The table lists the band gaps of 8 crystals of space group F-43m that contain germanium, which we calculate with PBE in Quantum ESPRESSO. We take the crystal structures as relaxed with PBEsol and do not relax them again. The formula fixes the mean atomic mass, so this column is not a calculated result. The method PBE tends to yield band gaps smaller than those found in measurements.

```
crystal	band gap (eV)	mean atomic mass (u)
MnNiAuGe	0.00	95.8
MnNiRuGe	0.00	71.8
ZrSi4GeN8	2.92	27.7
LaTiAlGeO6	2.62	38.2
MnNiPtGe	0.00	95.3
MnCoNiGe	0.00	61.3
Mg4SiGeO8	4.01	23.3
SiGeO4	4.30	27.5
```

In most cases a larger band gap comes with a lower mean atomic mass. A case that does not fit is the comparison of SiGeO4 (band gap 4.30 eV, mean atomic mass 27.5 u) with Mg4SiGeO8 (band gap 4.01 eV, mean atomic mass 23.3 u), where the larger band gap is accompanied by a higher mean atomic mass.